We calculated the effective electron mass, effective hole mass and volume per atom of 6 crystals of three elements with GFN1-xTB, running the calculations in tblite. The table gathers the results.

| crystal | structure | electron mass (mₑ) | hole mass (mₑ) | volume per atom (Å³) |
|---|---|---|---|---|
| Ag4Br3Cl | P-43m | 0.7 | 1.27 | 30.644 |
| Cu6Br5Cl | P31m | 0.3 | 2.37 | 23.873 |
| B6P5N | P-62m | 0.2 | 0.29 | 15.469 |
| CdAg2I4 | I-42m | 0.5 | 0.90 | 37.896 |
| TiSi6C7 | R3m | 1.7 | 1.27 | 11.275 |
| W4Se7S | P3m1 | 0.7 | 0.88 | 18.586 |

It is worth checking whether effective electron mass and volume per atom are related. In this table they show no clear connection. The largest volume per atom belongs to CdAg2I4 (37.896 Å³), the smallest to TiSi6C7 (11.275 Å³).